Below are the maximum gap near the Fermi level and maximum atomic spin moment of 11 point defects in crystals that contain silicon, all calculated with HSEsol in the unnamed code. Before these calculations, I relaxed the structures with r2SCAN.

| crystal | crystal structure | defect | max. gap near the Fermi level (eV) | max. spin moment of an atom (μB) |
|---|---|---|---|---|
| BeSiN2 | Pna2_1 | Bi-doped, cell of 64 atoms | 2.6 | 0.2 |
| Si3N4 | P6_3/m | N vacancy (site 2 of 2), cell of 41 atoms | 3.2 | 0.1 |
| SiGeSnN4 | P2_1/m | 25% B | 1.9 | 0.4 |
| Si4SnC5 | I-4m2 | C vacancy (site 1 of 3), cell of 49 atoms | 1.3 | 0.1 |
| ScInSi2O7 | C2 | In interstitial, cell of 34 atoms | 2.0 | 0.1 |
| Si2GeO6 | C2 | Cu interstitial, cell of 37 atoms | 1.9 | 0.2 |
| Si5GeN8 | I-4 | 10% In | 3.8 | 0.1 |
| ZrHfSi2O8 | I-4m2 | Si vacancy (site 2 of 2), cell of 35 atoms | 3.5 | 0.9 |
| TiSiC2 | Cm | P-doped, cell of 40 atoms | 0.7 | 0.1 |
| Ti2SiGeO8 | Immm | Ti vacancy, cell of 35 atoms | 1.7 | 0.7 |
| YScSi2O7 | C2 | Al-doped, cell of 33 atoms | 4.9 | 0.6 |

Between the maximum atomic spin moment and the maximum gap near the Fermi level there is no clear connection in these results. Of all the crystals here, Al-doped YScSi2O7 has the largest maximum gap near the Fermi level (4.9 eV) and P-doped TiSiC2 the smallest (0.7 eV).